### Crystals of space group R3m: volume per atom and effective hole mass

This table gives calculated volume per atom and effective hole mass of 11 crystals of space group R3m. The calculations were done with AM05 in SIESTA.

```
crystal      volume per atom (Å³)  hole mass (mₑ)
ZnCd3Te3Se                   31.1           0.177
MgPbTeSe                     27.7           0.279
CdSnPb2Se4                   27.0           0.189
MgPbSeS                      23.5           0.287
MgZn4Se2S3                   21.9           0.401
Al5AsP4                      21.3           0.354
LiBS2                        15.1           0.798
LaTa3Pb3O12                  13.2           0.862
Y2Sc2InN5                    12.8           0.418
Ca3LaTa3O12                  12.6           1.330
InBN2                        10.5           0.343
```

Ca3LaTa3O12 has the largest effective hole mass in the table (1.330 mₑ), and ZnCd3Te3Se has the smallest effective hole mass (0.177 mₑ). Volume per atom and effective hole mass mostly change in opposite directions, with larger volumes per atom going along with smaller effective hole masses. The trend does not always hold. LiBS2 has a larger volume per atom than InBN2 (15.1 Å³ against 10.5 Å³), yet its effective hole mass is larger: 0.798 mₑ compared with 0.343 mₑ.